Computed density of states near the Fermi level and mean nearest-neighbour distance across crystals that contain molybdenum

Below are 18 crystals that contain molybdenum with their density of states near the Fermi level and mean nearest-neighbour distance. All values were calculated in the unnamed plane-wave code at the r2SCAN level.

```
crystal        structure  DOS within 0.2 eV of the Fermi level (states/eV per atom)  mean nearest-neighbour distance (Å)
W3Mo                Cmcm                                                       0.42                                2.738
WMoC                 R3m                                                       0.46                                2.120
TaMo2             P4/mmm                                                       0.44                                2.754
WMoSiGe             Pmm2                                                       0.34                                2.528
WMoSi       half-Heusler                                                       0.61                                2.580
W5Mo3                R32                                                       0.40                                2.596
CsHgMoS4           F-43m                                                       0.57                                2.600
W5Mo2               Fmmm                                                       0.47                                2.736
ZrTiMo2Si4          Pmm2                                                       0.57                                2.542
Nb2Mo3N5           P-6m2                                                       0.40                                2.191
RuMoN              I-4m2                                                       0.79                                2.058
AlCuMo              Imma                                                       0.41                                2.534
Al3Mo         Cu3Au type                                                       0.54                                2.774
TaMo2N3              R32                                                       0.51                                2.188
HfNbMoC            P-6m2                                                       0.74                                2.380
TiCu2Mo             Pmmm                                                       1.01                                2.589
TiAlWMo             P4mm                                                       0.50                                2.717
MoSiC               I4mm                                                       0.60                                2.142
```

Plotted against the mean nearest-neighbour distance, the density of states near the Fermi level would show no clear pattern for these entries. Mean density of states near the Fermi level: 0.69 states/eV per atom for the 3 crystals that contain titanium, 0.51 states/eV per atom for the rest. For W5Mo3 and TiCu2Mo the mean nearest-neighbour distance is almost equal (2.596 Å, 2.589 Å), while the density of states near the Fermi level is 0.40 states/eV per atom for the first and 1.01 states/eV per atom for the second. The highest density of states near the Fermi level in the table is that of TiCu2Mo (1.01 states/eV per atom), the lowest that of WMoSiGe (0.34 states/eV per atom).